## Density of states near the Fermi level and maximum atomic spin moment: crystals of four elements

We calculated the density of states near the Fermi level and maximum atomic spin moment of 7 crystals of four elements with LDA, using CP2K. The table collects the results. The geometries come from an earlier relaxation with PBE, not from the method used for the values. Unlike the other columns, the mean atomic mass is taken from the formula alone.

| crystal | DOS within 0.2 eV of the Fermi level (states/eV per atom) | mean atomic mass (u) | max. spin moment of an atom (μB) |
|---|---|---|---|
| MnSnBi2O6 (Cm) | 0.1 | 69 | 4.5 |
| Mn2SbAsO6 (R3m) | 0.1 | 40 | 3.9 |
| Mn2ZnAl4Ni (Pmmm) | 0.4 | 43 | 2.7 |
| ZnNiIN (R3m) | 0.5 | 66 | 1.0 |
| FeCoMo4B4 (P4/m) | 0.6 | 54 | 2.0 |
| Sc3V3Tl2C2 (P-4m2) | 0.6 | 72 | 1.2 |
| FeCoNi2B2 (Fmm2) | 0.9 | 42 | 2.2 |

The maximum atomic spin moment ranges from 1.0 μB for ZnNiIN up to 4.5 μB for MnSnBi2O6. Crystals with a higher density of states near the Fermi level mostly have a smaller maximum atomic spin moment. ZnNiIN and FeCoNi2B2 are one counterexample. The density of states near the Fermi level of FeCoNi2B2 (0.9 states/eV per atom) is higher than that of ZnNiIN (0.5 states/eV per atom), but the maximum atomic spin moment of FeCoNi2B2 (2.2 μB) is larger than that of ZnNiIN (1.0 μB). Mean maximum atomic spin moment: 3.7 μB for the 3 crystals that contain manganese, 1.6 μB for all others.